Table of electron affinity and minimum direct gap for films with (10-10) faces

For 7 films with (10-10) faces, the electron affinity and minimum direct gap were calculated in Quantum ESPRESSO with LDA, and the table collects the results. Structural relaxation had been done separately, with PBEsol.

<table>
<tr><th>crystal</th><th>crystal structure</th><th>film</th><th>electron affinity (eV)</th><th>minimum direct gap (eV)</th></tr>
<tr><td>Ga3SbAs2(10-10)</td><td>–</td><td>10 Å, Sb at the surface</td><td>4.18</td><td>0.269</td></tr>
<tr><td>GaAs(10-10)</td><td>–</td><td>10 Å, As at the surface</td><td>4.25</td><td>0.877</td></tr>
<tr><td>Ga3As2P(10-10)</td><td>–</td><td>10 Å, P at the surface</td><td>4.40</td><td>1.000</td></tr>
<tr><td>BaP2C(10-10)</td><td>R-3m</td><td>9.0 Å</td><td>3.83</td><td>1.009</td></tr>
<tr><td>Ca2HN(10-10)</td><td>P-3m1</td><td>9.0 Å</td><td>1.55</td><td>1.280</td></tr>
<tr><td>BaZnO2(10-10)</td><td>P3_121</td><td>17.0 Å</td><td>2.57</td><td>2.087</td></tr>
<tr><td>SiC(10-10)</td><td>wurtzite</td><td>8.0 Å, H-capped</td><td>2.30</td><td>3.087</td></tr>
</table>

The electron affinity ranged from 1.55 eV for Ca2HN(10-10) to 4.40 eV for Ga3As2P(10-10). Crystals with a larger electron affinity mostly had a smaller minimum direct gap. This did not hold for Ga3As2P(10-10) and Ga3SbAs2(10-10). Ga3As2P(10-10) had a larger electron affinity (4.40 eV, against 4.18 eV for Ga3SbAs2(10-10)), and yet its minimum direct gap was larger: 1.000 eV against 0.269 eV. Averaged over the 3 crystals that contain gallium, the electron affinity was 4.28 eV, compared with 2.56 eV for the others.